A comparison of median optical transition energies across crystals that contain hydrogen

This section turns to 7 crystals that contain hydrogen, whose median optical transition energies were computed with HSE06+BSE as implemented in VASP and are listed in the table that follows. The calculations start from crystal structures that had already been relaxed with HSE06. Unlike the other columns, the mean atomic mass is not calculated but simply follows from the formula of each crystal.

\begin{tabular}{lrrr}
\hline
crystal & structure & mean atomic mass (u) & median optical transition energy (eV) \\
\hline
CaHF & P4/nmm & 20.03 & 7.6 \\
CaH2 & fluorite & 14.03 & 4.4 \\
Ca4H3F5 & P-43m & 21.53 & 8.1 \\
Ca4H7F & P-43m & 15.53 & 4.8 \\
CaHF & P4\_222 & 20.03 & 7.2 \\
CaHF & half-Heusler & 20.03 & 7.3 \\
CaHF & P-43m & 20.03 & 7.5 \\
\hline
\end{tabular}

Within this set, Ca4H3F5 has the highest median optical transition energy, at 8.1 eV, whereas CaH2 has the lowest median optical transition energy, at 4.4 eV. There is a general tendency for the mean atomic mass to increase along with the median optical transition energy: a higher median optical transition energy usually goes together with a higher mean atomic mass.